In the following table I have gathered the density and volume per atom of 13 crystals of two elements, which were obtained from r2SCAN calculations carried out in VASP. The mean atomic mass in the table is not a result of the calculations, since it follows directly from the chemical formula.

```
crystal     structure  density (g/cm³)  volume per atom (Å³)  mean atomic mass (u)
K2Br     antifluorite             1.94                 45.04                  52.7
ZrSb2        fluorite             6.46                 28.69                 111.6
CaIn        CsCl type             4.53                 28.39                  77.4
SiSe3        P6_3/mmc             4.34                 25.36                  66.2
BiP           WC type             7.99                 24.93                 120.0
AlAs         P6_3/mmc             3.85                 21.97                  51.0
RuSb2            Pnnm             8.88                 21.49                 114.9
TiAl3            I4mm             3.42                 15.65                  32.2
MoSi2          P6_222             6.32                 13.32                  50.7
Li3Os      Cu3Au type             6.83                 12.83                  52.8
LiH       zinc blende             0.67                  9.87                   4.0
MgO         NiAs type             3.58                  9.34                  20.2
CO2             I-42d             3.20                  7.62                  14.7
```

In most cases, the crystals with a larger volume per atom are also the ones whose mean atomic mass is higher, so the two properties tend to rise together. K2Br does not follow this trend, however: its volume per atom is larger than that of RuSb2 (45.04 Å³ against 21.49 Å³), yet its mean atomic mass, 52.7 u, is lower than the 114.9 u of RuSb2. The two ends of the range of volume per atom are K2Br, with the largest volume per atom of 45.04 Å³, and CO2, with the smallest volume per atom of 7.62 Å³.